Here are 9 crystals that contain calcium. We calculated their band gaps on the k-point mesh with r2SCAN, using VASP. The geometries here were relaxed with PBE+U first. These calculations used them as they were. Gaps under 0.1 eV are given as zero. The mean atomic mass isn't a calculated result. It follows straight from the formula.

```
crystal	structure	gap on the k-point mesh (eV)	mean atomic mass (u)
CaSmCrO4	Cmc2_1	2.5	43.78
CaNb2Fe2O9	Cmc2_1	1.9	34.40
CaFe2O4	Pnma	1.1	30.82
CaMg2Fe2O5	Cm	1.0	28.04
Ca3NiRu2O9	Cmcm	0.9	35.00
Ca3VPtO6	R-3c	0.9	42.02
Ca4Cr6ReO16	C2	0.6	33.87
Sr2CaMn3O6	Fmmm	0.1	39.68
CaMnCoO4	Pnma	0.1	31.13
```

Compare the band gap on the k-point mesh with the mean atomic mass. There's no clear pattern in this table.

Keep this in mind: some of these crystals exist only on paper. Calculations of this kind do not show which ones can be made.